Calculated elastic constant C33 and bulk modulus of crystals of space group R-3

This table holds calculated elastic constant C33 and bulk modulus for 10 crystals of space group R-3. I ran the calculations in GPAW at the PBE level.

```
crystal	C33 (GPa)	bulk modulus (GPa)
RbAsF6	25	9
CdSnS3	80	60
MgTiSe3	94	59
AlInS3	135	82
Si	137	80
La2TiPbO6	138	93
BePdF6	143	54
Sc2AlBiO6	211	140
ZnSiO3	279	184
ScAlO3	315	198
```

In most pairs of crystals, the one with the higher bulk modulus also has the higher elastic constant C33. One deviation concerns AlInS3 and BePdF6: with 82 GPa against 54 GPa, AlInS3 has the higher bulk modulus, yet its elastic constant C33, 135 GPa, is lower than the 143 GPa of BePdF6. Separating out the 4 crystals that contain oxygen gives a mean elastic constant C33 of 236 GPa for them and 102 GPa for the rest.